Calculated mean nearest-neighbour distance and surface energy of films that contain oxygen

This table lists 8 films that contain oxygen with their mean nearest-neighbour distance and surface energy. All values were calculated with PET-OMat-S in UPET 0.3.1.

```
crystal,crystal structure,film,mean nearest-neighbour distance (Å),surface energy (J/m²)
Al2O3(001),C2/m,22.0 Å,1.789,1.461
In2O3(0001),R-3c,7.4 Å,2.089,0.992
SiO2(110),rutile,5.9 Å,1.709,0.811
Gd2O3(0001),P-3m1,11.9 Å,2.327,0.704
Ba2MnO3(001),C2/c,19.0 Å,2.249,0.606
Mg3Cd2O5(010),Immm,8.9 Å,2.176,0.603
ZnSnO3(0001),R-3,14.3 Å,2.021,0.351
NaClO4(001),Cmcm,10.7 Å,1.617,0.119
```

At the top end of the mean nearest-neighbour distance range stands Gd2O3(0001) with 2.327 Å. The bottom end is NaClO4(001) with 1.617 Å. Between surface energy and mean nearest-neighbour distance there is no evident trend across the listed crystals.